### Computed mean nearest-neighbour distance and density of selected crystals of three elements

Below are the mean nearest-neighbour distance and density of 10 crystals of three elements, each obtained from a SevenNet-0 calculation in SevenNet 0.13.0.

```
crystal   structure  mean nearest-neighbour distance (Å)  density (g/cm³)
BeSO4           I-4                               1.5063             2.37
HfSiO4         Ima2                               1.7301             2.94
HfSiO4       C222_1                               1.7324             3.48
ScAl2N3          Cm                               1.9313             3.28
SiPb3O8        C2/m                               1.9644             8.40
Ni2TeSe       P-6m2                               2.5535             7.89
In3As2P        P3m1                               2.6193             5.12
SrClF        P4/nmm                               2.7174             3.86
NaAlSi       P4/nmm                               2.7549             2.03
Mg10ZnPb      P-62m                               3.1124             3.14
```

In this set, the mean nearest-neighbour distance is no guide to the density. Of all entries, Mg10ZnPb shows the largest mean nearest-neighbour distance (3.1124 Å) and BeSO4 the smallest mean nearest-neighbour distance (1.5063 Å). ScAl2N3 (1.9313 Å) and SiPb3O8 (1.9644 Å) match in mean nearest-neighbour distance. Their density differs: 3.28 g/cm³ for ScAl2N3, 8.40 g/cm³ for SiPb3O8.